The table lists the defect formation energy and density of states near the Fermi level of 11 point defects in crystals that contain iridium, calculated with r2SCAN in GPAW 26.7.0.

| crystal | crystal structure | defect | defect formation energy (eV) | DOS within 0.4 eV of the Fermi level (states/eV per atom) |
|---|---|---|---|---|
| CoIrSi4 | P4/mmm | Co interstitial, cell of 25 atoms | 0.2 | 0.282 |
| Ir2P | antifluorite | O interstitial, cell of 25 atoms | 2.0 | 0.353 |
| Sc4Ir7Si6 | Im-3m | Sc-on-Si antisite, cell of 34 atoms | 1.2 | 0.407 |
| TiIrO4 | P-42_1m | Ir vacancy, cell of 23 atoms | 4.3 | 0.457 |
| AlIr | R-3m | H interstitial, cell of 33 atoms | 0.8 | 0.469 |
| Ta2NbIr | Heusler | Ir vacancy, cell of 31 atoms | 5.1 | 0.524 |
| Nb3Ir | Pm-3n | Ir vacancy, cell of 31 atoms | 5.6 | 0.774 |
| SrIr2 | cubic Laves | Ir vacancy, cell of 23 atoms | 0.6 | 0.839 |
| AlIr3 | Cu3Au type | Al-on-Ir antisite, cell of 32 atoms | 0.4 | 0.875 |
| Ir | fcc | H interstitial, cell of 37 atoms | 1.0 | 0.909 |
| Zr2Ir | I4/mcm | Zr vacancy, cell of 23 atoms | 3.0 | 0.979 |

The highest defect formation energy belongs to the Ir vacancy in Nb3Ir, at 5.6 eV, while the Co interstitial in CoIrSi4 has the lowest, at 0.2 eV. For these crystals, knowing the density of states near the Fermi level says little about the defect formation energy.

The defects are neutral, and their energies are given for atoms exchanged with the pure elements.